## Crystals of three elements: density and mean nearest-neighbour distance

For 13 crystals of three elements, the density and mean nearest-neighbour distance are given in the following table. The values were obtained from calculations with r2SCAN in GPAW. It should be kept in mind that the mean atomic mass follows from the formula and is not a result of the calculations.

```
crystal            density (g/cm³)  mean nearest-neighbour distance (Å)  mean atomic mass (u)
GeSiC2 (P3m1)                4.438                                1.883                    31
HfSn3O8 (Immm)               7.528                                2.060                    55
Ru4Si3C (R3)                 8.246                                2.198                    63
HfTaC (P3m1)                13.749                                2.226                   124
NaInO (P4/mmm)               5.148                                2.268                    51
SrMgF4 (P4/mmm)              3.998                                2.271                    31
Ni4Sb3S5 (R3)                6.245                                2.322                    63
ZnIn2Se4 (I-4)               5.308                                2.506                    87
AlRu2Mo (Heusler)            9.556                                2.637                    81
Na3SbSe4 (I-43m)             3.999                                2.708                    63
InAgRe2 (P4/mmm)            14.903                                2.738                   149
Hg2TeSe (P4/mmm)             9.671                                2.963                   152
CaSn2Sb2 (P-3m1)             5.413                                3.075                   104
```

- For CaSn2Sb2, the mean nearest-neighbour distance is largest in the table, at 3.075 Å. For GeSiC2, it is smallest, at 1.883 Å.
- As a rule, crystals with a larger mean nearest-neighbour distance are seen to have a higher mean atomic mass as well, although there are exceptions.
- An exception to this tendency is formed by Na3SbSe4 and HfTaC. The mean nearest-neighbour distance of Na3SbSe4 is larger (2.708 Å against 2.226 Å), yet its mean atomic mass (63 u) is lower than that of HfTaC (124 u).
- The mean nearest-neighbour distance of HfTaC (2.226 Å) is close to that of NaInO (2.268 Å). Their mean atomic mass, however, differs clearly, with 124 u for HfTaC against 51 u for NaInO.